The following table gives the calculated Young's modulus, Debye temperature and lattice thermal conductivity at 300 K of 10 crystals that contain sodium. The calculations were carried out with PET-OMat-S in UPET.

| crystal | structure | Young's modulus (GPa) | elastic Debye temperature (K) | lattice thermal conductivity at 300 K (W/(m K)) |
|---|---|---|---|---|
| KNaTe | P4/nmm | 23.42 | 178.77 | 1.11 |
| NaLi2LaBi2 | P-3m1 | 60.98 | 223.64 | 2.22 |
| NaLi2LaSb2 | P-3m1 | 70.47 | 283.27 | 2.76 |
| Na6SeS2 | I4/mmm | 36.37 | 298.85 | 2.69 |
| NaIrS2 | P-3m1 | 94.84 | 304.78 | 14.21 |
| NaCl | rock salt | 36.57 | 307.00 | 3.72 |
| NaInS2 | R-3m | 68.30 | 314.42 | 2.06 |
| NaLi7Se4 | P-43m | 52.56 | 341.38 | 3.31 |
| NaLi2LaP2 | P-3m1 | 96.53 | 423.91 | 2.07 |
| NaLi2P | Heusler | 65.08 | 503.83 | 2.17 |

The values of the lattice thermal conductivity at 300 K extend from 1.11 W/(m K), obtained for KNaTe, up to 14.21 W/(m K), obtained for NaIrS2. The values of the Young's modulus are scattered without apparent order when they are set against the lattice thermal conductivity at 300 K. Of the crystals listed, 3 contain sulfur. Their mean lattice thermal conductivity at 300 K is 6.32 W/(m K), against 2.48 W/(m K) for the others. Not all of the crystals considered here are necessarily accessible in practice. Calculations of this kind do not decide that question, and some of the crystals exist only on paper.